**Crystals of three elements and their band gap, density and minimum optical phonon frequency**

For 13 crystals of three elements, the band gap, density and minimum optical phonon frequency were calculated with r2SCAN. The program used was the unnamed code. The table below shows the results.

| crystal | band gap (eV) | density (g/cm³) | min. optical phonon at Γ (cm⁻¹) |
|---|---|---|---|
| MgBe2N2 (P-3m1) | 4.8 | 3.1 | 329.3 |
| MnAlRu2 (Heusler) | 0.0 | 9.0 | 230.5 |
| WMoC (I4_1md) | 0.0 | 13.1 | 120.8 |
| Ga3PN2 (Cmc2_1) | 2.3 | 5.4 | 115.4 |
| Ta2Nb3N5 (P-6m2) | 0.0 | 10.9 | 91.6 |
| ZrZnF6 (R-3) | 6.6 | 3.8 | 81.4 |
| Al5GaAs6 (Pmm2) | 1.8 | 4.0 | 64.7 |
| LaAu2Si2 (I4/mmm) | 0.0 | 10.0 | 57.8 |
| PbClF (P4/nmm) | 3.9 | 7.1 | 42.8 |
| Si4Ge5Pb (I-4m2) | 0.2 | 4.9 | 39.1 |
| K2WO4 (C2/m) | 5.2 | 4.2 | 36.6 |
| Ag2AuSn (P3m1) | 0.0 | 11.3 | 31.2 |
| LuScF6 (P2/m) | 5.4 | 5.4 | -85.1 |

Among these crystals, the minimum optical phonon frequency ranges from -85.1 cm⁻¹ for LuScF6 to 329.3 cm⁻¹ for MgBe2N2. For these crystals, the band gap and the minimum optical phonon frequency are not related in any obvious way. Averaged over the 3 crystals that contain nitrogen, the minimum optical phonon frequency is 178.8 cm⁻¹. Averaged over the rest, it is 62.0 cm⁻¹.

When a phonon frequency in the table is negative, read it as imaginary. A structure with imaginary frequencies is not stable in the form in which it was computed.